Density, lattice parameter a and formation energy for a set of crystals of space group C222

Listed below are 11 crystals of space group C222 with their density, lattice parameter a and formation energy. These are calculated values, obtained with SevenNet-0+D3(BJ) in SevenNet. The mean atomic mass follows from the formula alone and was not calculated.

| crystal | density (g/cm³) | a (Å) | mean atomic mass (u) | formation energy (eV/atom) |
|---|---|---|---|---|
| ZrHfGe2O8 | 5.9 | 5.4898 | 45.2 | -2.5059 |
| Zr2HfTiO8 | 5.4 | 5.6061 | 44.7 | -3.3426 |
| MgZn2S3 | 3.4 | 5.4628 | 41.9 | -1.0698 |
| ZrHfTi2O8 | 5.3 | 5.5351 | 41.1 | -3.2644 |
| ZrHfSi2O8 | 5.4 | 5.3174 | 37.8 | -2.9070 |
| Si2SnO6 | 3.1 | 5.2131 | 30.1 | -2.3393 |
| Si2GeO6 | 2.8 | 5.1431 | 25.0 | -2.4385 |
| Ti2SiO6 | 2.3 | 5.6280 | 24.4 | -2.9290 |
| TiSi2O6 | 2.3 | 5.1475 | 22.2 | -2.8893 |
| Si2CO6 | 2.6 | 4.9217 | 18.2 | -2.1630 |
| SiC2O6 | 2.7 | 4.4242 | 16.5 | -1.4438 |

The formation energy ranges from -3.3426 eV/atom for Zr2HfTiO8 to -1.0698 eV/atom for MgZn2S3. There is a general tendency for the lattice parameter a to be smaller where the formation energy is higher. An exception can be seen in MgZn2S3, whose formation energy (-1.0698 eV/atom) is higher than that of Si2GeO6 (-2.4385 eV/atom), while its lattice parameter a (5.4628 Å) is larger than that of Si2GeO6 (5.1431 Å). Another exception is ZrHfGe2O8, whose formation energy of -2.5059 eV/atom is higher than that of ZrHfSi2O8 (-2.9070 eV/atom), while its lattice parameter a (5.4898 Å) is nonetheless larger than the value for ZrHfSi2O8 (5.3174 Å). The mean formation energy is -3.1063 eV/atom for the 4 crystals that contain titanium, against -2.1239 eV/atom for the rest.